The following table gathers the defect formation energy and gap between filled and empty levels of 11 point defects in crystals that contain nitrogen. All values come from calculations with LDA, carried out in GPAW.

\begin{tabular}{lrrrr}
\hline
crystal & crystal structure & defect & defect formation energy (eV) & gap between filled and empty levels (eV) \\
\hline
AlN & wurtzite & N-on-Al antisite, cell of 36 atoms & 12.94 & 1.082 \\
Si2GeN4 & Pm & N vacancy (site 2 of 8), cell of 27 atoms & 5.61 & 0.000 \\
ZnSiN2 & P3m1 & N vacancy (next to 3 Si and 1 Zn), cell of 35 atoms & 5.16 & 0.000 \\
Si3N4 & P6\_3/m & N vacancy (site 2 of 2), cell of 27 atoms & 3.38 & 0.000 \\
ScAlInN3 & P3m1 & In-on-Al antisite, cell of 24 atoms & 3.29 & 1.562 \\
Ge3N4 & P6\_3/m & N vacancy (site 2 of 2), cell of 27 atoms & 2.67 & 0.000 \\
Si2Ge3SnN8 & Pm & N vacancy (site 4 of 8), cell of 27 atoms & 1.88 & 0.000 \\
TiSiN2O & P2\_1 & Si-on-Ti antisite, cell of 30 atoms & 0.44 & 2.417 \\
SiGeSnN4 & P2\_1/m & Si-on-Ge antisite, cell of 28 atoms & -2.38 & 1.903 \\
Si3Ge3N8 & P-6 & Si-on-Ge antisite, cell of 28 atoms & -2.53 & 3.446 \\
SiGeN2O & Cc & Si-on-Ge antisite, cell of 30 atoms & -2.77 & 4.008 \\
\hline
\end{tabular}

On the whole, crystals with a larger gap between filled and empty levels tend to have a lower defect formation energy, although the trend is not without exceptions. Looking closely, the N-on-Al antisite in AlN and the N vacancy in Si3N4 do not fit the pattern. The gap between filled and empty levels is 1.082 eV for the N-on-Al antisite in AlN and 0.000 eV for the N vacancy in Si3N4, while the defect formation energy is 12.94 eV for the N-on-Al antisite in AlN and 3.38 eV for the N vacancy in Si3N4, so the defect formation energy of the N-on-Al antisite in AlN is higher.